**Volume per atom and minimum optical phonon frequency of crystals that contain arsenic**

This table covers volume per atom and minimum optical phonon frequency for 9 crystals that contain arsenic. The numbers come from calculations. They were run in CP2K with PBE+D3(BJ).

| crystal | volume per atom (Å³) | min. optical phonon at Γ (cm⁻¹) |
|---|---|---|
| AlAsO4 (P3_221) | 13.42 | 50.4 |
| Al3BSbAs3 (Ima2) | 21.78 | 57.9 |
| In4SbAsP2 (P-4m2) | 28.80 | 50.2 |
| In4As3P (P-43m) | 28.10 | 40.5 |
| AlGa2As3 (Imm2) | 23.07 | 96.4 |
| CaAgAs (P-62m) | 20.86 | 80.5 |
| AlInSbAs (P3m1) | 28.95 | 38.0 |
| Al4AsP3 (P-43m) | 20.89 | 118.1 |
| In4Sb3As (P-4m2) | 33.74 | 36.4 |

The top value of the volume per atom belongs to In4Sb3As: 33.74 Å³. The bottom value belongs to AlAsO4: 13.42 Å³. Compare the minimum optical phonon frequency with the volume per atom. Crystals with a higher minimum optical phonon frequency mostly have a smaller volume per atom. This is a tendency, not a rule.

An exception is AlGa2As3 compared with AlAsO4. Its minimum optical phonon frequency is higher: 96.4 cm⁻¹ versus 50.4 cm⁻¹. Its volume per atom is larger: 23.07 Å³ versus 13.42 Å³. A similar minimum optical phonon frequency does not mean a similar volume per atom. AlAsO4 has 50.4 cm⁻¹ and In4SbAsP2 has 50.2 cm⁻¹. Yet their volume per atom values are 13.42 Å³ and 28.80 Å³.